Let us work through a set of 13 crystals that contain nickel. Their mean nearest-neighbour distances were calculated with UPET 0.3.1 at the PET-MAD-S 1.6 level and are listed below. Unlike the other columns, the mean atomic mass was not calculated with the method above but worked out from the formula.

| crystal | mean atomic mass (u) | mean nearest-neighbour distance (Å) |
|---|---|---|
| Ni3Sn4 (C2/m) | 92.99 | 2.571 |
| ZnNiSb (half-Heusler) | 81.94 | 2.548 |
| Zn2GaInNi4 (Pmmm) | 68.76 | 2.497 |
| NiSe (NiAs type) | 68.83 | 2.481 |
| Al3CoNiCu (Amm2) | 43.69 | 2.469 |
| AlNi (C2/m) | 42.84 | 2.439 |
| NiRuGe2 (P2_1) | 76.26 | 2.416 |
| NiRhAs (P4/nmm) | 78.84 | 2.363 |
| NiPdSiGe (Pmc2_1) | 66.46 | 2.357 |
| CoNiSiGe (P2_1) | 54.59 | 2.331 |
| Ni2Si (Pnma) | 48.49 | 2.309 |
| Co3NiSi8 (I4/mmm) | 38.35 | 2.299 |
| CoNi3Si8 (R-3m) | 38.31 | 2.295 |

The largest mean nearest-neighbour distance in the table belongs to Ni3Sn4 (2.571 Å). The smallest belongs to CoNi3Si8 (2.295 Å). There is a clear tendency here: where the mean atomic mass is higher, the mean nearest-neighbour distance is usually larger too. An exception appears with NiRhAs and Zn2GaInNi4. Although NiRhAs has the higher mean atomic mass (78.84 u against 68.76 u), its mean nearest-neighbour distance of 2.363 Å is smaller than the 2.497 Å of Zn2GaInNi4.